**A comparison of surface energy and mean nearest-neighbour distance across films with (11-20) faces that contain titanium**

This table collects calculated surface energy and mean nearest-neighbour distance for 9 films with (11-20) faces that contain titanium. The calculations were carried out in UPET with PET-OMAD-S.

```
crystal	crystal structure	film	surface energy (J/m²)	mean nearest-neighbour distance (Å)
ZrTiGe2(11-20)	R-3m	3.8 Å	1.8	2.5060
TiTaSi2(11-20)	P-6m2	8.7 Å	1.9	2.5696
Ti(11-20)	hcp	8.8 Å	2.0	2.7591
ZrTi2C(11-20)	P6_3/mmc	4.5 Å	2.3	2.2491
Ti4Al2CN(11-20)	P-3m1	6.1 Å	2.5	2.1630
TiNb4AlC2(11-20)	P-6m2	6.1 Å	2.6	2.2476
HfTiC(11-20)	R3m	4.8 Å	2.7	2.0774
Zr2Ti2C3N(11-20)	R-3m	6.3 Å	3.1	2.0450
Hf2Ti2C3N(11-20)	R-3m	4.7 Å	3.7	2.1333
```

The data suggest that the surface energy tends to decrease as the mean nearest-neighbour distance increases, even if not every crystal follows this. Ti(11-20) and ZrTiGe2(11-20) are a case where the tendency fails, since Ti(11-20) has the larger mean nearest-neighbour distance (2.7591 Å compared with 2.5060 Å) but a surface energy that is higher (2.0 J/m² compared with 1.8 J/m²).